## Calculated Fermi velocity, density and lattice parameter a of crystals of the CsCl type that contain silicon

We calculated the Fermi velocity, density and lattice parameter a of 6 crystals of the CsCl type that contain silicon with r2SCAN, using VASP, and the results are given below.

<table>
<tr><th>crystal</th><th>mean Fermi velocity (×10⁵ m/s)</th><th>density (g/cm³)</th><th>a (Å)</th></tr>
<tr><td>PtSi</td><td>10.71</td><td>13.0</td><td>3.06</td></tr>
<tr><td>MnSi</td><td>4.19</td><td>6.5</td><td>2.77</td></tr>
<tr><td>ThSi</td><td>3.77</td><td>9.0</td><td>3.64</td></tr>
<tr><td>CuSi</td><td>12.23</td><td>5.8</td><td>2.98</td></tr>
<tr><td>NiSi</td><td>7.05</td><td>6.6</td><td>2.80</td></tr>
<tr><td>PdSi</td><td>9.60</td><td>8.0</td><td>3.04</td></tr>
</table>

Of all entries, the density was highest for PtSi (13.0 g/cm³) and lowest for CuSi (5.8 g/cm³). As a tendency, crystals with a larger lattice parameter a also showed a higher density. A counterexample was ThSi compared with PtSi. Its lattice parameter a of 3.64 Å exceeded the 3.06 Å of PtSi, but its density of 9.0 g/cm³ was lower than the 13.0 g/cm³ of PtSi. For NiSi 6.6 g/cm³, PdSi 8.0 g/cm³, PtSi 13.0 g/cm³, the density went up with each step down the group.